A table of bulk modulus and volume per atom for crystals of space group Pmm2 that contain indium

For this exercise we took 7 crystals of space group Pmm2 that contain indium and calculated their bulk modulus and volume per atom with MACE-MPA-0, using MACE 0.3.16. The results are in the table.

```
crystal       bulk modulus (GPa)  volume per atom (Å³)
AlIn3Sb3P                   46.8                  31.4
Al3InSb4                    48.6                  31.3
In3As2P                     58.3                  28.6
GaIn3P4                     70.3                  25.2
InCuAg2                     78.0                  17.7
Ba2LaInCu2O7                89.0                  15.4
Zr4Hf3In                    98.0                  22.8
```

The largest volume per atom in the table belonged to AlIn3Sb3P, with 31.4 Å³, and the smallest to Ba2LaInCu2O7, with 15.4 Å³. Next we compared the volume per atom with the bulk modulus. Crystals with a larger volume per atom mostly had a lower bulk modulus, though not in every case. The trend did not hold for every pair. Zr4Hf3In had the larger volume per atom (22.8 Å³ against 17.7 Å³), yet its bulk modulus (98.0 GPa) was higher than that of InCuAg2 (78.0 GPa).